Using MACE at the MACE-MPA-0 level, the longitudinal speed of sound and mean nearest-neighbour distance were obtained for 13 crystals that contain platinum. They are listed below.

| crystal | structure | longitudinal speed of sound (km/s) | mean nearest-neighbour distance (Å) |
|---|---|---|---|
| Fe4CoNi4Pt | Pm | 5.388 | 2.5175 |
| Fe3Co2Pt | P-3m1 | 5.319 | 2.4888 |
| FeCo2Pt | P4/mmm | 5.198 | 2.6031 |
| PtW3 | Pm-3n | 4.905 | 2.5677 |
| FeCo2Pt | Pmmm | 4.861 | 2.5052 |
| Fe3NiPt | P2/c | 4.523 | 2.5187 |
| NiPd3Pt2Si2Ge | Pm | 4.511 | 2.4247 |
| ScPt5 | P6/mmm | 4.125 | 2.7199 |
| ScTiPt2 | Amm2 | 4.122 | 2.6646 |
| CuPt8 | I4/mmm | 4.074 | 2.7406 |
| La2Zn3Pt3 | Amm2 | 3.175 | 2.7337 |
| Pt3SnTe8 | P-3m1 | 3.123 | 2.7525 |
| Au8Pt | I4/mmm | 3.118 | 2.9077 |

The longitudinal speed of sound tends to fall as the mean nearest-neighbour distance rises. FeCo2Pt (P4/mmm) and NiPd3Pt2Si2Ge go against this: FeCo2Pt (P4/mmm) has the larger mean nearest-neighbour distance (2.6031 Å against 2.4247 Å), yet its longitudinal speed of sound is higher (5.198 km/s against 4.511 km/s).